The table lists the density of states near the Fermi level and mean nearest-neighbour distance of 13 films with (0001) faces, calculated with LDA in CP2K 2026.2.

```
crystal       crystal structure                     film  DOS within 0.2 eV of the Fermi level (states/eV per atom)  mean nearest-neighbour distance (Å)
VSi2(0001)               P6_222                    4.2 Å                                                       0.76                                2.414
Cu2Sn3(0001)           P6_3/mmc                    6.3 Å                                                       0.60                                2.623
Al(0001)               P6_3/mmc                   16.5 Å                                                       0.41                                2.790
Ag(0001)               P6_3/mmc                   16.4 Å                                                       0.29                                2.835
SnSb(0001)                    –   7 Å, Sn at the surface                                                       0.65                                2.840
Sb(0001)                   R-3m                    7.4 Å                                                       0.12                                2.902
Zr(0001)                    hcp                   10.2 Å                                                       1.53                                3.009
Al2In3(0001)                  –  14 Å, Al at the surface                                                       0.43                                3.019
Sc(0001)                    hcp                   10.2 Å                                                       2.56                                3.066
In3Sn2(0001)                  –  14 Å, Sn at the surface                                                       0.56                                3.181
In(0001)                      –  14 Å, In at the surface                                                       0.50                                3.195
In3Bi2(0001)                  –  14 Å, Bi at the surface                                                       0.49                                3.283
Y(0001)                     hcp                    8.4 Å                                                       2.06                                3.387
```

Across this table, mean nearest-neighbour distance and density of states near the Fermi level vary without a clear connection.